Calculated effective hole mass and minimum direct gap of crystals of space group Cm

The table below lists the effective hole mass and minimum direct gap of 14 crystals of space group Cm, which we calculate with PBEsol in GPAW 26.7.0.

| crystal | hole mass (mₑ) | minimum direct gap (eV) |
|---|---|---|
| Rb2Ge2I3Br3 | 0.1 | 0.4 |
| Cd5HgSe3S3 | 0.2 | 0.4 |
| Cd7HgTe8 | 0.1 | 0.5 |
| Cs3Bi7Se12 | 0.3 | 0.5 |
| ZnCd4Te5 | 0.1 | 0.7 |
| Hf2Pt2SeS7 | 0.5 | 0.8 |
| Li2HgSnSe3S | 0.4 | 0.9 |
| Al2InAs3 | 0.2 | 1.0 |
| K4AgAuSbAs | 1.4 | 1.1 |
| Mg5HgTe2Se3S | 0.5 | 1.4 |
| Mg3CdO4 | 2.3 | 1.5 |
| Al6As5P | 0.3 | 1.6 |
| ScInC3N6 | 1.4 | 1.9 |
| Y3AlO6 | 2.7 | 3.9 |

- Most crystals that have a larger effective hole mass also show a larger minimum direct gap.
- Compare Hf2Pt2SeS7 with Al6As5P: Hf2Pt2SeS7 has the larger effective hole mass, 0.5 mₑ against 0.3 mₑ, while its minimum direct gap of 0.8 eV is smaller than the 1.6 eV of Al6As5P.
- We see the same break for Cd5HgSe3S3 compared with ZnCd4Te5. The effective hole mass of Cd5HgSe3S3 is larger, at 0.2 mₑ against 0.1 mₑ for ZnCd4Te5, while its minimum direct gap is smaller, at 0.4 eV against 0.7 eV.
- The 3 crystals that contain aluminium have a mean minimum direct gap of 2.2 eV, the others one of 0.9 eV.